This table holds calculated values of band gaps for 11 crystals that contain scandium. The calculations used LDA and were run in Quantum ESPRESSO. Structures used here come from earlier relaxations with PBEsol. The mean atomic mass listed here is derived from the formula rather than calculated.

```
crystal,structure,mean atomic mass (u),band gap (eV)
Sc2Hf3PC4,R3m,70.44,0.000
ScVMnCo,P4mm,52.44,0.000
ScZrMnCo,P4mm,62.51,0.000
ScAg2,I4/mmm,86.90,0.000
YSc5N6,P2/m,33.14,0.000
YSc2InN4,I4/mmm,43.71,0.557
ScAlN2,Pmc2_1,24.99,1.608
ScAl5N6,P3m1,21.99,2.926
ScAl3N4,P3m1,22.74,2.938
Sc2TaNbO8,P2,40.98,3.687
ScAlO3,R3c,23.99,4.661
```

Crystals with a higher mean atomic mass mostly have a smaller band gap. YSc2InN4 and YSc5N6 go against this tendency. YSc2InN4 has the higher mean atomic mass (43.71 u against 33.14 u), yet its band gap, 0.557 eV, is larger than that of YSc5N6, 0.000 eV. The mean band gap is 3.033 eV for the 4 crystals that contain aluminium and 0.606 eV for the remaining ones.